The table lists the surface energy and band gap of 12 films that contain potassium, calculated with r2SCAN in VASP.

```
crystal         crystal structure    film  surface energy (J/m²)  band gap (eV)
K2PbPCl(100)                 Cmmm   6.5 Å                    0.1          0.000
K2Te(111)            antifluorite  19.0 Å                    0.2          2.538
KAgSb2S4(100)                  C2  10.2 Å                    0.2          1.666
KTcO4(001)                 I4_1/a   9.4 Å                    0.2          3.798
KBrO3(11-20)                  R3m  14.8 Å                    0.2          4.421
K4HgP2(11-20)                R-3m   5.6 Å                    0.3          0.808
KHF2(100)                  I4/mcm   5.5 Å                    0.3          7.930
KNi2Se2(100)               I4/mmm   5.8 Å                    0.5          0.000
KLuS2(11-20)                 R-3m   8.0 Å                    0.7          3.025
KNi2Sb2P2(100)               Immm  12.6 Å                    0.8          0.000
KLaTiO4(100)               P4/nmm   9.5 Å                    0.9          2.978
KLaNb2O6(100)               I-42m   5.6 Å                    1.3          0.000
```

The band gap does not follow the surface energy in any clear way. Of the entries, 3 contain phosphorus. Their mean band gap is 0.269 eV, compared with 2.928 eV for the remainder.